Below are 10 crystals that contain tellurium. Their band gap and formation energy come from r2SCAN calculations run in GPAW 26.7.0. The mean atomic mass is read off the formula, so it does not depend on the calculations.

```json
[
  {"crystal": "InBiTe2", "structure": "R-3m", "band gap (eV)": 0.000, "formation energy (eV/atom)": -0.285, "mean atomic mass (u)": 144.75},
  {"crystal": "Rb6SbPTe8", "structure": "Amm2", "band gap (eV)": 0.679, "formation energy (eV/atom)": -0.794, "mean atomic mass (u)": 105.40},
  {"crystal": "Al2TeS", "structure": "Fmmm", "band gap (eV)": 0.000, "formation energy (eV/atom)": -0.392, "mean atomic mass (u)": 53.41},
  {"crystal": "Al2CuAgTe4", "structure": "Aem2", "band gap (eV)": 0.612, "formation energy (eV/atom)": -0.393, "mean atomic mass (u)": 91.97},
  {"crystal": "Sn3Te2Se", "structure": "I4/mmm", "band gap (eV)": 0.000, "formation energy (eV/atom)": -0.286, "mean atomic mass (u)": 115.05},
  {"crystal": "AsTe", "structure": "rock salt", "band gap (eV)": 0.000, "formation energy (eV/atom)": 0.142, "mean atomic mass (u)": 101.26},
  {"crystal": "SbAsTe2Se", "structure": "Imm2", "band gap (eV)": 0.000, "formation energy (eV/atom)": 0.106, "mean atomic mass (u)": 106.17},
  {"crystal": "Sn4Te2SeS", "structure": "Pm", "band gap (eV)": 0.772, "formation energy (eV/atom)": -0.320, "mean atomic mass (u)": 105.13},
  {"crystal": "Zn3Te2Se", "structure": "C222", "band gap (eV)": 0.854, "formation energy (eV/atom)": -0.479, "mean atomic mass (u)": 88.39},
  {"crystal": "MgZnCd2Te4", "structure": "Pm", "band gap (eV)": 1.492, "formation energy (eV/atom)": -0.673, "mean atomic mass (u)": 103.11}
]
```

In most cases a crystal whose band gap is larger than another's has a formation energy that is lower. Sn4Te2SeS and Al2CuAgTe4 go the other way. Although the band gap of Sn4Te2SeS is larger (0.772 eV versus 0.612 eV), its formation energy of −0.320 eV/atom is higher than the −0.393 eV/atom found for Al2CuAgTe4. Zn3Te2Se and Rb6SbPTe8 likewise do not follow the pattern. Zn3Te2Se has a larger band gap than Rb6SbPTe8 (0.854 eV and 0.679 eV), while its formation energy is higher, at −0.479 eV/atom for Zn3Te2Se and −0.794 eV/atom for Rb6SbPTe8.